Crystals that contain molybdenum: densities of states near the Fermi level

None of the values below were measured. The densities of states near the Fermi level of these 10 crystals that contain molybdenum were calculated with PBEsol in GPAW. Unlike the other columns, the mean atomic mass needs no calculation, since the formula alone fixes it.

| crystal | structure | mean atomic mass (u) | DOS within 0.2 eV of the Fermi level (states/eV per atom) |
|---|---|---|---|
| Ta6Mo | C2/m | 168.81 | 1.09 |
| Ti2Mo5 | C2/m | 82.21 | 0.84 |
| Ba2NiMoSe6 | Fm-3m | 90.31 | 0.82 |
| WMo | P4/mmm | 139.90 | 0.81 |
| TaCo3Ir3Mo | Amm2 | 128.79 | 0.71 |
| TiMoS4 | Cmmm | 45.34 | 0.67 |
| Ta3MoO6 | R3 | 73.48 | 0.54 |
| V3CrMoN5 | P3m1 | 37.08 | 0.48 |
| Ti2Mo2Si3Ge | Pm | 55.56 | 0.48 |
| TaVMoP3 | P3m1 | 70.13 | 0.41 |

Where the mean atomic mass is higher, the density of states near the Fermi level is mostly higher too. The tendency has exceptions, among them WMo and Ti2Mo5. Although the mean atomic mass of WMo is higher, at 139.90 u against 82.21 u, its density of states near the Fermi level is lower: 0.81 states/eV per atom against 0.84 states/eV per atom. Also at odds with the tendency are TaVMoP3 and TiMoS4. Of the two, TaVMoP3 has the higher mean atomic mass, at 70.13 u against 45.34 u for TiMoS4, and yet its density of states near the Fermi level of 0.41 states/eV per atom is lower than the 0.67 states/eV per atom of TiMoS4. Ta6Mo tops the list for density of states near the Fermi level with 1.09 states/eV per atom, while TaVMoP3 comes last with 0.41 states/eV per atom.